Calculations with PBE, run in GPAW, gave the band gap and mean nearest-neighbour distance of 10 single layers, which are listed in the table.

| crystal | band gap (eV) | mean nearest-neighbour distance (Å) |
|---|---|---|
| Ca2CuBr2O2 | 0.00 | 2.416 |
| GaCuTeSe | 0.00 | 2.472 |
| ReSnSe2S2 | 0.00 | 2.478 |
| ReMoSe4 | 0.00 | 2.523 |
| Mo4TeSe7 | 1.38 | 2.557 |
| ZrSnSe3S | 0.00 | 2.627 |
| Sn3TeSe4S | 0.16 | 2.718 |
| Sc3BiTe3Se2S | 0.81 | 2.732 |
| CdSn2PbCl8 | 2.76 | 2.768 |
| SbAsTeSe2 | 0.72 | 2.794 |

Crystals with a larger mean nearest-neighbour distance mostly had a larger band gap as well. Sn3TeSe4S did not follow this tendency. Its mean nearest-neighbour distance was larger than that of Mo4TeSe7 (2.718 Å against 2.557 Å), yet its band gap was smaller, at 0.16 eV against 1.38 eV.